## Calculated band gaps for crystals of two elements

We calculated the band gaps of 8 crystals of two elements with PBE, using ABINIT, and collect the values below. The crystal structures had been relaxed with LDA before these calculations. Mean atomic masses are taken from the formulas and do not depend on the calculations.

```
crystal               band gap (eV)  mean atomic mass (u)
RbF (rock salt)                6.10                    52
ZrO2 (P4_2/nmc)                4.03                    41
Na2Se (antifluorite)           2.25                    42
CdS (zinc blende)              1.19                    72
Ag3Sn (P-6m2)                  0.00                   111
AlCu3 (Fm-3m)                  0.00                    54
Cu3Sn (P-6m2)                  0.00                    77
Au3Sn (P-6m2)                  0.00                   177
```

- Crystals with a higher mean atomic mass mostly have a smaller band gap.
- RbF and ZrO2 go against this tendency. RbF has the higher mean atomic mass (52 u against 41 u), yet its band gap, 6.10 eV, is larger than that of ZrO2, 4.03 eV.
- The 3 crystals that contain tin have a mean band gap of 0.00 eV, the others one of 2.71 eV.